## Calculated Young's modulus, entropy at 298 K and linear thermal expansion coefficient at 300 K for crystals of space group P-43m

I calculated the Young's modulus, entropy at 298 K and linear thermal expansion coefficient at 300 K of 11 crystals of space group P-43m with PET-OMAD-S in UPET, and the results are in the table below.

```
crystal      Young's modulus (GPa)  entropy at 298 K (J/(K·mol of atoms))  linear thermal expansion at 300 K (×10⁻⁶/K)
K7NaSe4                         20                                  44.54                                        33.80
Mg4Ag4Bi3Sb                     40                                  43.40                                        19.21
Mg4AgAu3Sb4                     56                                  40.36                                        18.07
In4BiP3                         61                                  37.17                                         5.81
Mg4AgPd3Sb4                     74                                  36.47                                        14.40
In4SbP3                         71                                  35.35                                         6.47
In4AsP3                         77                                  33.83                                         4.64
Zn4TeS3                         76                                  32.69                                         6.30
In3BP4                         102                                  27.43                                         5.18
Al3InP4                         97                                  24.40                                         3.31
Li4Zn4PN3                      167                                  20.86                                        18.62
```

Li4Zn4PN3 has the highest Young's modulus in the table, 167 GPa, and K7NaSe4 the lowest, 20 GPa. On the whole, the entropy at 298 K tends to be lower where the Young's modulus is higher. This does not hold for Mg4AgPd3Sb4 and In4SbP3. Although Mg4AgPd3Sb4 has a higher Young's modulus, 74 GPa against 71 GPa, its entropy at 298 K of 36.47 J/(K·mol of atoms) is higher than the 35.35 J/(K·mol of atoms) of In4SbP3. For the 6 crystals that contain phosphorus, the average Young's modulus is 96 GPa. For all the others it is 53 GPa.